Calculations with PBE, carried out in VASP 6.6.1, gave the band gap, density and effective electron mass of 15 crystals of space group Imm2 shown in the table. The mean atomic mass in the table was obtained from the chemical formula and was not a result of the calculations.

```
crystal	band gap (eV)	density (g/cm³)	electron mass (mₑ)	mean atomic mass (u)
ZrSiO4	4.875	2.09	0.679	30.55
SiGeO4	3.941	2.37	0.589	27.45
Na3LiBrCl3	4.426	1.87	0.472	32.77
Hf2SiGeO8	2.264	7.47	0.399	48.81
Hf3Ti3N8	0.848	7.69	0.398	56.51
Si4SnC5	0.931	4.20	0.299	29.11
Si5Sn	0.337	3.17	0.271	43.19
Al7Sb4P3	0.729	3.53	0.220	54.92
Mg3TeSeS	1.879	3.10	0.216	51.92
Zn5TeSeS3	0.954	4.63	0.124	62.97
Zn5TeSe3S	0.951	5.01	0.096	72.35
Na2Bi2Te3Se	0.441	6.02	0.096	115.71
Ga2In3P5	0.692	4.40	0.059	63.88
Al4InSb5	0.795	4.40	0.057	83.15
Ga2InAsP2	0.468	4.59	0.045	65.19
```

Among these crystals, the band gap reached its maximum of 4.875 eV for ZrSiO4 and its minimum of 0.337 eV for Si5Sn. Crystals with a larger effective electron mass generally had a larger band gap, although the trend was not strict.

The trend was broken by Si5Sn and Al4InSb5: although the effective electron mass was larger for Si5Sn (0.271 mₑ) than for Al4InSb5 (0.057 mₑ), the band gap of Si5Sn was smaller, at 0.337 eV against 0.795 eV. Grouping the crystals showed that the 3 that contain oxygen had an average band gap of 3.693 eV, while the remaining ones had an average of 1.121 eV.